For each of the 11 point defects in crystals that contain arsenic below, the distance to the site's neighbours and change in volume per atom were calculated with r2SCAN, using VASP 6.6.1.

```
crystal       crystal structure                                             defect  mean distance to neighbours (Å)  change in volume (%)
BaAuAs                 P6_3/mmc                         La-doped, cell of 24 atoms                           3.3949                -1.957
SnAs                  rock salt                                           12.5% Sb                           2.9605                 2.771
AlAs                  rock salt                         Si-doped, cell of 54 atoms                           2.6314                -0.038
TaNbAs2                    Imm2  11.1% Ti, +0.5% biaxial strain in the (001) plane                           2.6044                -0.086
In3AsPN                    P3m1                                            11.1% O                           2.5342                 1.414
Ga3AlAs4                     Cm                                             25% Se                           2.5339                 3.017
Al5GaSbAs3P2                 Cm                                             20% Zn                           2.5241                -1.109
Al2SbAs                    P3m1                                           4.17% Zn                           2.5051                -0.330
Al3SbAsP                   P3m1                                           8.33% Si                           2.4993                -0.442
PtAs2                      Pa-3                          S-doped, cell of 24 atoms                           2.4778                 0.117
B4AsN3                     Pmm2                         Zn-doped, cell of 32 atoms                           1.9117                 3.587
```

The change in volume per atom shows no obvious dependence on the distance to the site's neighbours across the table.